# Crystals of space group I4_1/a: minimum optical phonon frequency and volume per atom

The following table gives minimum optical phonon frequency and volume per atom for 12 crystals of space group I4_1/a, as calculated by UPET at the PET-OMat-S level.

```
crystal  min. optical phonon at Γ (cm⁻¹)  volume per atom (Å³)
CdNi2O4                           110.46                  11.5
MgZnF4                           -106.16                  11.6
WSbO4                            -166.38                  13.1
KMoO4                            -132.21                  17.2
MnZnF4                             28.40                  12.2
KCoO4                              12.77                  16.7
SrMn2O4                            21.81                  13.3
HfSnS4                             62.68                  21.2
ZnCdF4                             62.85                  13.2
In4Ni                              36.58                  23.3
WAsO4                              31.77                  11.0
TiNbS4                            -41.09                  19.1
```

The values of volume per atom give no clear indication of minimum optical phonon frequency here. For the 3 entries that contain fluorine, the mean volume per atom is 12.3 Å³. It is 16.3 Å³ for all other entries. Volume per atom: maximum 23.3 Å³ for In4Ni, minimum 11.0 Å³ for WAsO4. For WSbO4 and ZnCdF4, volume per atom is nearly the same, 13.1 Å³ and 13.2 Å³. Minimum optical phonon frequency, at -166.38 cm⁻¹ and 62.85 cm⁻¹, is clearly different.

Where the phonon table shows a negative frequency, the frequency is imaginary, and the structure is not stable in this form.